For 18 crystals of four elements, the table gives the density, formation energy and mean nearest-neighbour distance as calculated with PBEsol using Quantum ESPRESSO 7.5. The mean atomic mass is not a calculated result but follows from the formula.

| crystal | structure | density (g/cm³) | formation energy (eV/atom) | mean nearest-neighbour distance (Å) | mean atomic mass (u) |
|---|---|---|---|---|---|
| GeBiSbTe4 | I-4m2 | 6.888 | -0.0270 | 2.9908 | 131 |
| ZrTiSiGe | Pmm2 | 6.033 | -0.5921 | 2.6828 | 60 |
| Al2Ga3InSb6 | P3m1 | 5.167 | -0.1019 | 2.6627 | 92 |
| LiZr2BiSe6 | Pmm2 | 5.109 | -0.8336 | 2.5833 | 87 |
| AlInSbAs3 | Imm2 | 4.825 | 0.0135 | 2.5813 | 81 |
| Cd6TeSe2S3 | Cm | 5.336 | -0.5424 | 2.5694 | 88 |
| Zn5HgTe4Se2 | P3m1 | 6.117 | -0.3859 | 2.5565 | 100 |
| Al3NiCuIr | P4mm | 8.654 | -0.6055 | 2.5259 | 66 |
| Ga2In2AsP3 | Pmm2 | 4.791 | -0.2691 | 2.4276 | 67 |
| GaInBP3 | Imm2 | 4.329 | -0.0785 | 2.2300 | 48 |
| Zn2Cd2SO3 | P4/mmm | 6.845 | -0.8935 | 2.1871 | 54 |
| InPb2SbO6 | P4/mmm | 9.003 | -1.2611 | 2.1551 | 75 |
| BaGe2PbO6 | Fm-3m | 8.320 | -1.8246 | 2.1012 | 59 |
| Ba2LaPO6 | Fm-3m | 6.540 | -2.8519 | 2.0387 | 54 |
| Mg3ZnHg2O6 | C2 | 6.512 | -1.6317 | 2.0186 | 53 |
| AlGaInN3 | P2_1 | 5.733 | -0.7137 | 1.9450 | 42 |
| BaSrW2O8 | I-4 | 6.435 | -2.6801 | 1.9356 | 60 |
| MnCrN2F2 | Cmmm | 4.316 | -0.9737 | 1.8851 | 29 |

At 2.9908 Å, the mean nearest-neighbour distance of GeBiSbTe4 is the largest in the table. That of MnCrN2F2, at 1.8851 Å, is the smallest. Where the mean nearest-neighbour distance is larger, the mean atomic mass is usually higher as well.

GaInBP3 runs against this: its mean nearest-neighbour distance is larger than that of BaSrW2O8 (2.2300 Å against 1.9356 Å), yet its mean atomic mass is lower (48 u against 60 u). Likewise, ZrTiSiGe does not follow the tendency relative to Zn5HgTe4Se2. Its mean nearest-neighbour distance is larger (2.6828 Å against 2.5565 Å), and its mean atomic mass is nevertheless lower (60 u against 100 u).